Calculated volume per atom and density of crystals of three elements

The volume per atom and density given here for 8 crystals of three elements are calculated values, obtained with PBE in the unnamed code. No calculation is involved in the mean atomic mass, which is given by the formula of each crystal.

| crystal | mean atomic mass (u) | volume per atom (Å³) | density (g/cm³) |
|---|---|---|---|
| Mg3Si2N (P6/mmm) | 24 | 30.31 | 1.3 |
| KNaF2 (R-3m) | 25 | 16.27 | 2.6 |
| Mg3PbO (Pm-3m) | 59 | 17.44 | 5.6 |
| SrPtB3 (cubic perovskite) | 63 | 18.72 | 5.6 |
| Hf2B2O (Immm) | 79 | 12.55 | 10.4 |
| W2B2O (P-3m1) | 81 | 10.12 | 13.3 |
| TaAgS2 (P-3m1) | 88 | 18.55 | 7.9 |
| PdIr3B (P4/mmm) | 139 | 13.50 | 17.1 |

- Among the crystals listed, Mg3Si2N has the largest volume per atom, at 30.31 Å³, and W2B2O the smallest, at 10.12 Å³.
- As a rule, crystals whose density is higher have a smaller volume per atom.
- An exception is formed by TaAgS2 and KNaF2: TaAgS2 has the higher density (7.9 g/cm³ against 2.6 g/cm³), yet its volume per atom is larger (18.55 Å³ against 16.27 Å³).
- Because density is determined by mean atomic mass and volume per atom, the larger volume per atom of TaAgS2 is outweighed by its heavier atoms: the mean atomic mass is 88 u, compared with 25 u for KNaF2. TaAgS2 is therefore denser than KNaF2.
- Crystals that contain boron, 4 in number, average 13.72 Å³ in volume per atom, while the remaining crystals average 20.64 Å³.